Listed below are the ionisation energy and electron affinity of 7 sheets that contain tungsten. All values were obtained from calculations with rev-vdW-DF2 in Quantum ESPRESSO 7.5.

| crystal | form | ionisation energy (eV) | electron affinity (eV) |
|---|---|---|---|
| WCl2O2 | 2 layers | 8.118 | 6.1 |
| WMoS4 | single layer | 6.041 | 4.3 |
| WS2 | 3 layers | 5.447 | 4.2 |
| W2SeS3 | 4 layers | 5.035 | 4.0 |
| WMoSe4 | single layer | 5.426 | 3.9 |
| WTe2 | single layer | 4.925 | 3.8 |
| W2TeSe3 | 2 layers | 4.781 | 3.7 |

- Of the crystals listed, WCl2O2 has the highest ionisation energy, at 8.118 eV, and W2TeSe3 the lowest, at 4.781 eV.
- As a rule, the crystals with the higher ionisation energy are also those with the larger electron affinity.
- An exception is found in WMoSe4 and W2SeS3: WMoSe4 has the higher ionisation energy of the two (5.426 eV against 5.035 eV), yet its electron affinity is smaller than that of W2SeS3 (3.9 eV against 4.0 eV).
- For the 3 crystals that contain selenium, the mean ionisation energy is 5.081 eV. For the remaining crystals it is 6.133 eV.